**Ionisation energy and minimum direct gap for a set of films with (110) faces**

Listed here are 8 films with (110) faces together with their ionisation energy and minimum direct gap, each obtained from an HSE06@PBE calculation in GPAW 26.7.0. The calculations start from structures that had been relaxed beforehand with PBE.

| crystal | crystal structure | film | ionisation energy (eV) | minimum direct gap (eV) |
|---|---|---|---|---|
| SiO2(110) | I-4 | 18.8 Å | 9.50 | 5.630 |
| ZnCl2(110) | I-42d | 6.2 Å | 8.75 | 5.352 |
| TaAlO4(110) | C2/m | 7.2 Å | 8.46 | 5.923 |
| ZnSe(110) | zinc blende | 14.2 Å | 6.37 | 2.526 |
| Na2HgO2(110) | I4/mmm | 9.8 Å | 6.15 | 3.389 |
| GaP(110) | zinc blende | 15.6 Å | 5.75 | 2.465 |
| AlAs(110) | – | 12 Å, As at the surface | 5.74 | 2.279 |
| SiC(110) | zinc blende | 7.7 Å, H-capped | 5.72 | 3.163 |

The ionisation energy is highest for SiO2(110) and lowest for SiC(110), with values of 9.50 eV and 5.72 eV. Where the ionisation energy is higher, the minimum direct gap is mostly larger as well. GaP(110) goes against this trend. Its ionisation energy is higher than that of SiC(110), 5.75 eV against 5.72 eV. Yet its minimum direct gap is smaller, 2.465 eV against 3.163 eV. The 3 crystals that contain oxygen have a mean ionisation energy of 8.04 eV, and the others one of 6.47 eV.